### Calculated mean nearest-neighbour distance and surface energy of films with (110) faces that contain bismuth

For 13 films with (110) faces that contain bismuth, the mean nearest-neighbour distance and surface energy were calculated with PBEsol in the unnamed plane-wave code and are given in the table.

| crystal | crystal structure | film | mean nearest-neighbour distance (Å) | surface energy (J/m²) |
|---|---|---|---|---|
| Ni3Sn2Bi2(110) | C2/m | 11.6 Å | 2.56 | 1.0 |
| Na3Bi(110) | Fm-3m | 13.4 Å | 3.20 | 0.4 |
| LaBiTe2O(110) | P4/nmm | 6.4 Å | 2.68 | 0.5 |
| Ba2FeBiO6(110) | Fm-3m | 5.8 Å | 1.99 | 0.6 |
| Ti2TaBi(110) | P4/mmm | 9.8 Å | 2.76 | 1.4 |
| LaBi2(110) | Cmce | 4.6 Å | 3.10 | 0.5 |
| NbBiO4(110) | Cmc2_1 | 3.8 Å | 1.95 | 0.4 |
| GaBi(110) | zinc blende | 6.7 Å | 2.74 | 0.4 |
| BaSrBiCl(110) | P4/mmm | 13.2 Å | 3.22 | 0.3 |
| Bi2SeO6(110) | Ccce | 5.3 Å | 1.87 | 0.3 |
| CdSiBi2(110) | I-42d | 11.5 Å | 2.71 | 0.4 |
| YBi(110) | rock salt | 8.8 Å | 3.07 | 1.0 |
| YNiBi(110) | half-Heusler | 11.3 Å | 2.68 | 1.3 |

Here surface energy and mean nearest-neighbour distance vary without a clear connection. Mean nearest-neighbour distance ranges from 1.87 Å for Bi2SeO6(110) to 3.22 Å for BaSrBiCl(110).